This page collects calculated band gap and effective electron mass for 11 crystals of three elements. The calculations used PBE+U in SIESTA 5.4.2. The crystal structures were relaxed beforehand with r2SCAN.

```json
[
  {"crystal": "HfSiO4", "structure": "P-3m1", "band gap (eV)": 4.14, "electron mass (mₑ)": 1.02},
  {"crystal": "ZrHf3O8", "structure": "Immm", "band gap (eV)": 3.69, "electron mass (mₑ)": 0.86},
  {"crystal": "TiSiO4", "structure": "P-3m1", "band gap (eV)": 3.66, "electron mass (mₑ)": 1.40},
  {"crystal": "BaZrO3", "structure": "cubic perovskite", "band gap (eV)": 3.09, "electron mass (mₑ)": 0.48},
  {"crystal": "HfPbO3", "structure": "cubic perovskite", "band gap (eV)": 2.45, "electron mass (mₑ)": 0.27},
  {"crystal": "PbZrO3", "structure": "cubic perovskite", "band gap (eV)": 2.35, "electron mass (mₑ)": 0.27},
  {"crystal": "BaTiO3", "structure": "cubic perovskite", "band gap (eV)": 2.05, "electron mass (mₑ)": 0.63},
  {"crystal": "CaCu2O2", "structure": "I4_1/amd", "band gap (eV)": 2.02, "electron mass (mₑ)": 0.46},
  {"crystal": "BaCu2O2", "structure": "I4_1/amd", "band gap (eV)": 1.76, "electron mass (mₑ)": 0.37},
  {"crystal": "SnSiO4", "structure": "P-3m1", "band gap (eV)": 1.68, "electron mass (mₑ)": 0.46},
  {"crystal": "SnPbO3", "structure": "cubic perovskite", "band gap (eV)": 1.12, "electron mass (mₑ)": 0.23}
]
```

The largest effective electron mass in the table belongs to TiSiO4, at 1.40 mₑ. The smallest belongs to SnPbO3, at 0.23 mₑ. Where the effective electron mass is larger, the band gap is usually larger too.

CaCu2O2 breaks the pattern when set beside HfPbO3. Its effective electron mass is larger (0.46 mₑ against 0.27 mₑ). Its band gap, however, is smaller (2.02 eV against 2.45 eV). SnSiO4 and PbZrO3 are another exception. SnSiO4 has the larger effective electron mass, with 0.46 mₑ against 0.27 mₑ. Yet its band gap is smaller, with 1.68 eV against 2.35 eV.